**Calculated volume per atom and density of crystals of space group I4_1/amd**

The table lists the volume per atom and density of 10 crystals of space group I4_1/amd, calculated with PBE in the unnamed code. The mean atomic mass in the table is taken from the chemical formula, not from the calculations.

| crystal | volume per atom (Å³) | density (g/cm³) | mean atomic mass (u) |
|---|---|---|---|
| Os2Si | 14.2 | 15.9 | 136 |
| ZnC2 | 8.8 | 5.6 | 30 |
| Ir2O | 13.2 | 16.8 | 133 |
| Ir | 16.2 | 19.7 | 192 |
| Y | 33.5 | 4.4 | 89 |
| Cu2O | 12.3 | 6.5 | 48 |
| InTe2 | 30.7 | 6.7 | 123 |
| HfSiO4 | 11.1 | 6.8 | 45 |
| SnS3 | 31.2 | 2.9 | 54 |
| CaC4O4 | 13.9 | 2.0 | 17 |

Of the crystals listed, Ir has the highest density (19.7 g/cm³) and CaC4O4 the lowest density (2.0 g/cm³). In most cases, a higher mean atomic mass goes with a higher density. The tendency does not hold for Y and HfSiO4. The mean atomic mass of Y is higher, 89 u against 45 u, but its density, 4.4 g/cm³, is lower than that of HfSiO4, 6.8 g/cm³. Y is less dense than HfSiO4 because its atoms occupy more room (33.5 Å³ against 11.1 Å³). This outweighs its heavier atoms.